Computed density of states near the Fermi level and Fermi velocity for crystals that contain carbon

The following table gives calculated density of states near the Fermi level and Fermi velocity for 11 crystals that contain carbon. The calculations used PW91 and were carried out in FLEUR. The structures used here were first relaxed with PBE. The tabulated values were then calculated on those fixed structures. Do not count the mean atomic mass among the computed results. It is fixed by the formula.

```json
[
  {"crystal": "NbRuCN (P3m1)", "mean atomic mass (u)": 55.00, "DOS within 0.2 eV of the Fermi level (states/eV per atom)": 0.642, "mean Fermi velocity (×10⁵ m/s)": 2.99},
  {"crystal": "NbC (WC type)", "mean atomic mass (u)": 52.46, "DOS within 0.2 eV of the Fermi level (states/eV per atom)": 0.833, "mean Fermi velocity (×10⁵ m/s)": 3.58},
  {"crystal": "TaNbCN (Pmm2)", "mean atomic mass (u)": 74.97, "DOS within 0.2 eV of the Fermi level (states/eV per atom)": 0.548, "mean Fermi velocity (×10⁵ m/s)": 3.67},
  {"crystal": "TaSiC2 (P-4m2)", "mean atomic mass (u)": 58.26, "DOS within 0.2 eV of the Fermi level (states/eV per atom)": 0.532, "mean Fermi velocity (×10⁵ m/s)": 4.00},
  {"crystal": "VC (rock salt)", "mean atomic mass (u)": 31.48, "DOS within 0.2 eV of the Fermi level (states/eV per atom)": 0.571, "mean Fermi velocity (×10⁵ m/s)": 4.62},
  {"crystal": "TaVC2 (P4/mmm)", "mean atomic mass (u)": 63.98, "DOS within 0.2 eV of the Fermi level (states/eV per atom)": 0.512, "mean Fermi velocity (×10⁵ m/s)": 5.13},
  {"crystal": "NbMoCN (R3m)", "mean atomic mass (u)": 53.72, "DOS within 0.2 eV of the Fermi level (states/eV per atom)": 0.390, "mean Fermi velocity (×10⁵ m/s)": 5.21},
  {"crystal": "ZrC (rock salt)", "mean atomic mass (u)": 51.62, "DOS within 0.2 eV of the Fermi level (states/eV per atom)": 0.153, "mean Fermi velocity (×10⁵ m/s)": 5.59},
  {"crystal": "NbC (rock salt)", "mean atomic mass (u)": 52.46, "DOS within 0.2 eV of the Fermi level (states/eV per atom)": 0.373, "mean Fermi velocity (×10⁵ m/s)": 7.96},
  {"crystal": "TaWC2 (P4/mmm)", "mean atomic mass (u)": 97.20, "DOS within 0.2 eV of the Fermi level (states/eV per atom)": 0.407, "mean Fermi velocity (×10⁵ m/s)": 8.24},
  {"crystal": "TaC (rock salt)", "mean atomic mass (u)": 96.48, "DOS within 0.2 eV of the Fermi level (states/eV per atom)": 0.323, "mean Fermi velocity (×10⁵ m/s)": 9.41}
]
```

- Sorting by density of states near the Fermi level and by Fermi velocity gives broadly opposite orders, since crystals with a higher density of states near the Fermi level tend to have a lower Fermi velocity.
- TaWC2 and ZrC go against this tendency. The density of states near the Fermi level of TaWC2 (0.407 states/eV per atom) is higher than that of ZrC (0.153 states/eV per atom), yet its Fermi velocity (8.24 ×10⁵ m/s) is higher than the Fermi velocity of ZrC (5.59 ×10⁵ m/s).
- The density of states near the Fermi level spans a range from 0.153 states/eV per atom for ZrC up to 0.833 states/eV per atom for NbC (WC type).
- Take VC 0.571 states/eV per atom, NbC (rock salt) 0.373 states/eV per atom, TaC 0.323 states/eV per atom. Here one element steps down its group each time, and the density of states near the Fermi level goes down every time.